### Minimum direct gap, formation energy and mean nearest-neighbour distance for a set of crystals that contain oxygen

We calculated minimum direct gap, formation energy and mean nearest-neighbour distance for 16 crystals that contain oxygen. The method was RPBE, and the program was SIESTA 5.4.2.

```
crystal	structure	minimum direct gap (eV)	formation energy (eV/atom)	mean nearest-neighbour distance (Å)
HfSi2O6	C222	5.399	-2.733	1.68
KYHf2O6	Amm2	4.516	-3.122	2.16
ZrHfO4	Pban	4.278	-3.289	2.08
LaYSc2O6	R3	4.143	-3.328	2.17
GeO2	I-42d	3.712	-1.397	1.80
LiLaZrHfO6	I-4	3.653	-3.089	2.18
Ba2Cl2O	Cmmm	3.286	-2.591	2.91
MgO	wurtzite	3.186	-2.592	2.03
MgO	P6_3/mmc	3.157	-2.641	2.07
AlGaO3	R3m	2.698	-2.217	1.92
Zn2SiO4	spinel	2.365	-1.779	1.82
Ba2TiSnO6	Fm-3m	2.283	-2.525	2.21
SiGeO4	I4_1md	2.126	-1.751	1.81
MgZnO2	Pmc2_1	2.096	-1.982	2.02
LiPdClO6	P312	1.236	0.050	1.84
RbLaSn2O6	P4/mmm	0.938	-2.000	2.25
```

The formation energy and the minimum direct gap tend to move in opposite directions. One exception involves GeO2 and Ba2TiSnO6. Of the two, GeO2 has the higher formation energy, -1.397 eV/atom to -2.525 eV/atom. Its minimum direct gap, at 3.712 eV, is larger than the 2.283 eV of Ba2TiSnO6. The 4 crystals that contain hafnium have a mean formation energy of -3.058 eV/atom. The others average -2.063 eV/atom.